Films with (100) faces: surface energy and mean nearest-neighbour distance

We calculated the surface energy and mean nearest-neighbour distance of 11 films with (100) faces with MACE-MPA-0, using MACE 0.3.16. The results are listed below.

```json
[
  {"crystal": "AgIrGe2(100)", "crystal structure": "Pmn2_1", "film": "5.5 Å", "surface energy (J/m²)": 0.690, "mean nearest-neighbour distance (Å)": 2.49},
  {"crystal": "Ni2Cu5(100)", "crystal structure": "C2/m", "film": "4.0 Å", "surface energy (J/m²)": 1.797, "mean nearest-neighbour distance (Å)": 2.43},
  {"crystal": "Ga6AsP5(100)", "crystal structure": "C2", "film": "5.9 Å", "surface energy (J/m²)": 0.751, "mean nearest-neighbour distance (Å)": 2.35},
  {"crystal": "NiB(100)", "crystal structure": "Cmcm", "film": "8.7 Å", "surface energy (J/m²)": 2.756, "mean nearest-neighbour distance (Å)": 1.93},
  {"crystal": "MoO2(100)", "crystal structure": "P4_2/mnm", "film": "7.0 Å", "surface energy (J/m²)": 1.150, "mean nearest-neighbour distance (Å)": 1.99},
  {"crystal": "Ru2SiGe(100)", "crystal structure": "P2_1", "film": "9.6 Å", "surface energy (J/m²)": 1.750, "mean nearest-neighbour distance (Å)": 2.48},
  {"crystal": "Ga5Sb4As(100)", "crystal structure": "I-4", "film": "19.0 Å", "surface energy (J/m²)": 0.613, "mean nearest-neighbour distance (Å)": 2.61},
  {"crystal": "Al6Cu(100)", "crystal structure": "C2/m", "film": "16.8 Å", "surface energy (J/m²)": 0.811, "mean nearest-neighbour distance (Å)": 2.68},
  {"crystal": "NaMnSb(100)", "crystal structure": "P4/nmm", "film": "4.3 Å", "surface energy (J/m²)": 0.551, "mean nearest-neighbour distance (Å)": 2.81},
  {"crystal": "HfCoNiSi2(100)", "crystal structure": "I-4m2", "film": "5.6 Å", "surface energy (J/m²)": 2.200, "mean nearest-neighbour distance (Å)": 2.35},
  {"crystal": "Hf4N3(100)", "crystal structure": "I4/mmm", "film": "4.5 Å", "surface energy (J/m²)": 1.620, "mean nearest-neighbour distance (Å)": 2.19}
]
```

Crystals with a larger mean nearest-neighbour distance mostly have a lower surface energy. The tendency does not hold for Ni2Cu5(100) and MoO2(100). Although Ni2Cu5(100) has a larger mean nearest-neighbour distance (2.43 Å against 1.99 Å), its surface energy of 1.797 J/m² is higher than the 1.150 J/m² of MoO2(100). The same happens with Ru2SiGe(100) and Ga6AsP5(100): Ru2SiGe(100) has the larger mean nearest-neighbour distance, 2.48 Å versus 2.35 Å, while its surface energy, 1.750 J/m², is higher than that of Ga6AsP5(100), 0.751 J/m². The surface energy is highest for NiB(100), at 2.756 J/m², and lowest for NaMnSb(100), at 0.551 J/m².